The electron affinity, band gap and ionisation energy of films with (001) faces

Using CP2K 2026.2 with PBEsol, the electron affinity, band gap and ionisation energy were calculated for each of 13 films with (001) faces, and the table records the results. The structures used here had first been relaxed with a different method, PBE.

| crystal | crystal structure | film | electron affinity (eV) | band gap (eV) | ionisation energy (eV) |
|---|---|---|---|---|---|
| SnSe(001) | rock salt | 6.0 Å | 3.571 | 0.665 | 4.2 |
| NaMgAs(001) | P4/nmm | 21.6 Å | 2.223 | 0.863 | 3.1 |
| CdSnO3(001) | C2/m | 7.2 Å | 6.527 | 1.172 | 7.7 |
| Na3PSe4(001) | P-42_1c | 11.2 Å | 4.020 | 1.437 | 5.5 |
| RbBiO2(001) | C2/c | 7.6 Å | 2.447 | 1.942 | 4.4 |
| MgTi2O5(001) | Cmcm | 15.2 Å | 4.150 | 2.119 | 6.3 |
| TiO2(001) | C2/m | 6.3 Å | 4.633 | 2.464 | 7.1 |
| Ba2HfO4(001) | I4/mmm | 20.3 Å | 0.754 | 2.951 | 3.7 |
| LuTaO4(001) | P2/c | 5.2 Å | 3.631 | 3.151 | 6.8 |
| HfO2(001) | Pbca | 5.1 Å | 4.150 | 3.171 | 7.3 |
| ZrHfO4(001) | P2_1/c | 5.4 Å | 3.350 | 3.517 | 6.9 |
| SrMoO4(001) | I4_1/a | 12.2 Å | 3.546 | 3.639 | 7.2 |
| ScAlO3(001) | C2/m | 12.8 Å | 2.312 | 3.793 | 6.1 |

As a rule, though not without exceptions, the crystals with the higher ionisation energy were also those with the larger electron affinity. For ZrHfO4(001) compared with Na3PSe4(001), the tendency was reversed. The ionisation energy was 6.9 eV against 5.5 eV, while the electron affinity was 3.350 eV against 4.020 eV, so ZrHfO4(001) had the higher ionisation energy and still the smaller electron affinity. Reading down the column, we found the largest electron affinity for CdSnO3(001) (6.527 eV) and the smallest electron affinity for Ba2HfO4(001) (0.754 eV).